# Computed band gaps across crystals that contain zinc

Below are 10 crystals that contain zinc with their band gaps, as calculated using GPAW 26.7.0 with r2SCAN. Mean atomic masses were derived from the formulas, not obtained from the calculations.

| crystal | band gap (eV) | mean atomic mass (u) |
|---|---|---|
| Zn2CdSnO4 (P3m1) | 0.00 | 53 |
| ZnCuAgSnTe4 (Aem2) | 0.00 | 108 |
| Mg2ZnHgO4 (P4/mmm) | 0.00 | 47 |
| Zn2CdO3 (Cm) | 0.65 | 49 |
| Mg3ZnTe4 (Cmmm) | 0.68 | 81 |
| ZnCd3Te4 (Cm) | 1.22 | 114 |
| Zn2GeSn2O8 (C2/m) | 1.81 | 44 |
| Mg3Zn2CdTe6 (P3m1) | 1.64 | 90 |
| ZnRu2Ge (P4/mmm) | 0.00 | 85 |
| ZnCd3Se4 (Pm) | 1.14 | 90 |

In this set, knowing the band gap of a crystal says little about its mean atomic mass.